# Elastic constant C33, Debye temperature and Poisson's ratio of crystals of four elements

Calculations with PET-OMat-S in UPET gave the elastic constant C33, Debye temperature and Poisson's ratio of the 12 crystals of four elements listed here.

| crystal | C33 (GPa) | elastic Debye temperature (K) | Poisson's ratio |
|---|---|---|---|
| Zn4CdSe3S2 (R3m) | 108.39 | 268.92 | 0.30 |
| NbMo2CN2 (P-6m2) | 767.37 | 752.74 | 0.24 |
| Sr2TiCrO6 (P4/mmm) | 238.43 | 612.49 | 0.25 |
| K2OsMoO6 (P4/mmm) | 375.37 | 590.78 | 0.25 |
| AlIn3Sb3As (R3m) | 61.99 | 213.79 | 0.28 |
| KV2SbO8 (R-3) | 70.69 | 349.34 | 0.04 |
| LaZnAuSb2 (P3m1) | 64.75 | 193.82 | 0.29 |
| Li2CoCuO4 (I-4m2) | 154.69 | 630.06 | 0.23 |
| TiFe2BiO6 (R3) | 166.44 | 355.70 | 0.38 |
| TiAlBi2O6 (R3) | 124.35 | 335.34 | 0.33 |
| ZrNbSiB (R3m) | 229.48 | 469.19 | 0.29 |
| ScInB2O6 (R-3) | 181.56 | 617.89 | 0.29 |

A higher elastic constant C33 generally went together with a higher Debye temperature. One exception was K2OsMoO6: its elastic constant C33 was higher than that of Li2CoCuO4 (375.37 GPa against 154.69 GPa), yet its Debye temperature was lower (590.78 K against 630.06 K). Of the entries, 3 contain antimony. Their mean elastic constant C33 was 65.81 GPa, compared with 260.68 GPa for the others. Of all entries, the elastic constant C33 of NbMo2CN2 was highest (767.37 GPa), and that of AlIn3Sb3As was lowest (61.99 GPa). Whether each of these crystals can actually be made was not shown by the calculations. Some of them exist only on paper.